**Calculated density and volume per atom for crystals that contain manganese**

For this report, 18 crystals that contain manganese were studied. Their density and volume per atom, as calculated with PBEsol in the unnamed plane-wave code, are shown in the table.

| crystal | density (g/cm³) | volume per atom (Å³) |
|---|---|---|
| CaMnF6 (R-3) | 2.97 | 14.60 |
| MnF2 (CdI2 type) | 3.98 | 12.91 |
| HfMnF6 (Fm-3m) | 4.13 | 17.47 |
| MnBr2 (CdI2 type) | 4.37 | 27.23 |
| MnI2 (CdI2 type) | 5.19 | 32.91 |
| MnB (Pnma) | 6.76 | 8.07 |
| MnCdO3 (cubic perovskite) | 6.96 | 10.27 |
| LaMnO3 (C2/c) | 6.97 | 11.53 |
| MgMn6Sn6 (P6/mmm) | 8.06 | 16.89 |
| Mn3SnH (Pm-3m) | 8.60 | 10.99 |
| MnCoGe (P6_3/mmc) | 8.82 | 11.71 |
| Mn3SnN (Pm-3m) | 8.89 | 11.12 |
| Mn3Sb (Cu3Au type) | 8.97 | 13.27 |
| MnSn2 (I4/mcm) | 8.98 | 18.02 |
| MnAu (CsCl type) | 13.38 | 15.63 |
| MnAu2 (I4/mmm) | 15.52 | 16.01 |
| MnIr (P4/mmm) | 16.50 | 12.44 |
| MnPt2 (CdI2 type) | 18.09 | 13.62 |

No clear tendency links the volume per atom to the density in these results. The relation used here is that density is mean atomic mass over volume per atom. When these are expressed in u and Å³, the ratio times 1.6605 gives the density in g/cm³. The volume per atom ranges from 8.07 Å³ for MnB up to 32.91 Å³ for MnI2.